## Effective hole mass, minimum direct gap and effective electron mass of crystals that contain boron from calculation

The table lists the effective hole mass, minimum direct gap and effective electron mass of 8 crystals that contain boron, calculated with optB88-vdW in CP2K.

| crystal | structure | hole mass (mₑ) | minimum direct gap (eV) | electron mass (mₑ) |
|---|---|---|---|---|
| Al3BAs2P2 | P3m1 | 0.281 | 0.6 | 0.14 |
| AlB3P2N2 | Pmm2 | 0.396 | 1.5 | 0.55 |
| B2PN | Cmm2 | 0.510 | 1.5 | 0.43 |
| AlB7P8 | Pmm2 | 0.462 | 0.7 | 0.34 |
| BAs | zinc blende | 0.239 | 3.4 | 0.31 |
| B2PN | P-6m2 | 0.132 | 0.6 | 0.29 |
| AlInB2N4 | P3m1 | 0.622 | 0.6 | 0.39 |
| AlB7As8 | Pmm2 | 0.417 | 0.6 | 0.34 |

The effective hole mass and the effective electron mass tend to rise together: a larger effective hole mass usually comes with a larger effective electron mass. AlB7P8 and AlB3P2N2 run against this tendency. The effective hole mass is 0.462 mₑ for AlB7P8 and 0.396 mₑ for AlB3P2N2, but the effective electron mass of AlB7P8, 0.34 mₑ, is smaller than that of AlB3P2N2, 0.55 mₑ. Among these crystals, the effective electron mass is largest for AlB3P2N2, at 0.55 mₑ, and smallest for Al3BAs2P2, at 0.14 mₑ.